## Band gap, Fermi velocity and mean nearest-neighbour distance of crystals that contain fluorine

This entry collects band gap, Fermi velocity and mean nearest-neighbour distance of 9 crystals that contain fluorine. We calculated everything with optB88-vdW, using CP2K 2026.2.

| crystal | structure | band gap (eV) | mean Fermi velocity (×10⁵ m/s) | mean nearest-neighbour distance (Å) |
|---|---|---|---|---|
| NaHgF2 | R-3m | 0.000 | 4.1 | 2.282 |
| InAgNF | P3m1 | 0.000 | 3.5 | 2.214 |
| AlAgNF | P3m1 | 0.000 | 3.0 | 1.965 |
| AuF | rock salt | 0.000 | 2.4 | 2.512 |
| ZrF | R-3m | 0.000 | 2.4 | 2.285 |
| NaCuF2 | P4/mmm | 0.000 | 1.8 | 2.292 |
| CuAgF2 | P4/mmm | 0.000 | 1.7 | 2.396 |
| AgF | rock salt | 0.000 | 1.6 | 2.488 |
| KCuF2 | P4/mmm | 0.000 | 1.6 | 2.467 |

Roughly speaking, Fermi velocity runs against mean nearest-neighbour distance: a larger mean nearest-neighbour distance mostly goes with a lower Fermi velocity. AuF and CuAgF2 don't fit this. The mean nearest-neighbour distance of AuF is larger (2.512 Å vs. 2.396 Å), but its Fermi velocity of 2.4 ×10⁵ m/s is higher than the 1.7 ×10⁵ m/s of CuAgF2. With mean nearest-neighbour distance values of 2.282 Å and 2.292 Å, NaHgF2 and NaCuF2 are almost level, yet their Fermi velocities differ clearly (4.1 ×10⁵ m/s against 1.8 ×10⁵ m/s).